This table collects calculated values of effective hole mass and volume per atom for 17 crystals that contain boron. The calculations used PBE as implemented in the unnamed code. The mean atomic mass is not a result of the calculations. It follows directly from the formula.

| crystal | structure | hole mass (mₑ) | mean atomic mass (u) | volume per atom (Å³) |
|---|---|---|---|---|
| AlGa2B3P6 | Cm | 0.291 | 32.1 | 16.131 |
| ScB3O6 | C2 | 2.259 | 17.3 | 11.913 |
| LaB3O6 | C2 | 3.331 | 26.7 | 12.035 |
| AlIn3B2P6 | Cm | 0.224 | 48.2 | 20.009 |
| GaIn2BN4 | Pm | 0.239 | 45.8 | 12.360 |
| Sc2Al3BN6 | Cm | 2.644 | 22.1 | 10.914 |
| Al2B2AsPN2 | P3m1 | 0.324 | 26.2 | 12.112 |
| GaBP2 | P3m1 | 0.320 | 35.6 | 16.040 |
| Al2B2AsP3 | Amm2 | 0.291 | 30.4 | 16.615 |
| Al2B3P2N3 | Cm | 0.439 | 19.0 | 10.221 |
| B2Te5 | I4/m | 0.345 | 94.2 | 28.038 |
| GaB5Sb2As4 | Cm | 0.241 | 55.6 | 16.816 |
| Sc2Al3BN6 | P3m1 | 1.654 | 22.1 | 11.196 |
| GaInB2N4 | P3m1 | 0.700 | 32.8 | 9.699 |
| ScBN2 | P3m1 | 0.683 | 20.9 | 10.077 |
| LuB3O6 | C2 | 2.538 | 30.3 | 12.633 |
| Sc3BN4 | Cmc2_1 | 1.165 | 25.2 | 11.589 |

On the whole, the crystals with the higher mean atomic mass are also those with the larger volume per atom. GaInB2N4 and ScB3O6 form an exception. The mean atomic mass of GaInB2N4 (32.8 u) is higher than that of ScB3O6 (17.3 u). Even so, the volume per atom of GaInB2N4 (9.699 Å³) is smaller than that of ScB3O6 (11.913 Å³). The volume per atom is largest for B2Te5 (28.038 Å³). It is smallest for GaInB2N4 (9.699 Å³). Of the crystals in the table, 8 contain nitrogen. Their volume per atom averages 11.021 Å³, against 16.692 Å³ for the others.